## Calculated maximum zone-centre phonon frequency without LO shift, formation energy and band gap across crystals that contain fluorine

Using PBEsol in VASP 6.6.1, we calculated the maximum zone-centre phonon frequency without LO shift, formation energy and band gap of 10 crystals that contain fluorine, and the results are listed below.

| crystal | structure | max. phonon at Γ, no LO shift (cm⁻¹) | formation energy (eV/atom) | band gap (eV) |
|---|---|---|---|---|
| CsHClF | Ima2 | 2365 | −1.86 | 5.2 |
| NaBF4 | Cmcm | 1098 | −2.97 | 8.0 |
| NbGaF8 | Cmmm | 738 | −2.82 | 3.5 |
| Cs2HF | R-3m | 634 | −1.43 | 3.1 |
| BaGeF6 | R-3m | 600 | −3.13 | 5.8 |
| K2GaAgF6 | Fm-3m | 537 | −2.42 | 2.0 |
| ZrNF | half-Heusler | 521 | −2.42 | 3.2 |
| RbNaMgF4 | P4/mmm | 519 | −2.89 | 5.0 |
| BaZnAsF | P4/nmm | 272 | −1.92 | 0.2 |
| CsSnF3 | cubic perovskite | 120 | −2.47 | 1.3 |

On the whole, maximum zone-centre phonon frequency without LO shift and band gap go together here: where the maximum zone-centre phonon frequency without LO shift is higher, the band gap is usually larger too. Exceptions exist. For Cs2HF, the maximum zone-centre phonon frequency without LO shift is 634 cm⁻¹ and the band gap 3.1 eV, for RbNaMgF4 they are 519 cm⁻¹ and 5.0 eV, so the maximum zone-centre phonon frequency without LO shift of Cs2HF is higher while its band gap is smaller.

A further exception is NbGaF8 compared with BaGeF6. Its maximum zone-centre phonon frequency without LO shift is higher, 738 cm⁻¹ against 600 cm⁻¹, but its band gap of 3.5 eV is smaller than the 5.8 eV of BaGeF6. The table spans maximum zone-centre phonon frequency without LO shift values from 120 cm⁻¹ for CsSnF3 up to 2365 cm⁻¹ for CsHClF.

Calculated with PBEsol, band gaps are usually somewhat smaller than in measurements.